### Calculated band gap, electron affinity and ionisation energy, films that contain phosphorus

For 7 films that contain phosphorus, the band gap, electron affinity and ionisation energy were calculated with HSE06 in Quantum ESPRESSO and collected in the table below. All crystal structures came from an earlier relaxation with r2SCAN.

```
crystal	crystal structure	film	band gap (eV)	electron affinity (eV)	ionisation energy (eV)
BP(110)	zinc blende	20.8 Å	1.16	4.843	6.0
B6P(0001)	R-3m	7.9 Å	2.11	3.927	6.0
B2PN(11-20)	R3m	5.8 Å	2.07	3.873	5.9
AlP(10-10)	wurtzite	16.7 Å	2.57	3.587	6.2
CaZn2P2(11-20)	P-3m1	6.0 Å	1.44	3.188	4.6
Al2PN(11-20)	P3m1	3.5 Å	3.65	2.708	6.4
Sr3P4(010)	Fdd2	8.6 Å	1.68	1.821	3.5
```

The band gap was largest for Al2PN(11-20) and smallest for BP(110), with values of 3.65 eV and 1.16 eV. In most pairs of crystals, the one with the higher ionisation energy also had the larger band gap. An example that did not follow was BP(110) against Sr3P4(010). The ionisation energy was 6.0 eV for BP(110) and 3.5 eV for Sr3P4(010), yet the band gap of BP(110) (1.16 eV) was smaller than that of Sr3P4(010) (1.68 eV).